## Band gaps for a set of crystals of space group P-1

The following table covers 6 crystals of space group P-1. The band gaps given there were calculated in VASP with r2SCAN+rVV10. The structures were not relaxed in these calculations but had been relaxed with HSE06+D3 before. The column for mean atomic mass requires no calculation, since it follows from the formula.

```
crystal        mean atomic mass (u)  band gap (eV)
C4S3Cl4                       26.00          2.204
Al2Si4O11                     20.13          4.844
H2C9S2N2Cl2                   16.07          1.417
PdH12C12N2Cl4                 13.95          1.351
H3C4S2NO                      13.20          1.402
H15C14SO                       7.46          0.922
```

Crystals with a higher mean atomic mass tend, on the whole, to have a larger band gap as well. This does not hold for C4S3Cl4 and Al2Si4O11. The mean atomic mass of C4S3Cl4 is higher, at 26.00 u against 20.13 u, but its band gap is smaller, at 2.204 eV against 4.844 eV. The largest band gap belongs to Al2Si4O11 (4.844 eV), and the smallest band gap to H15C14SO (0.922 eV).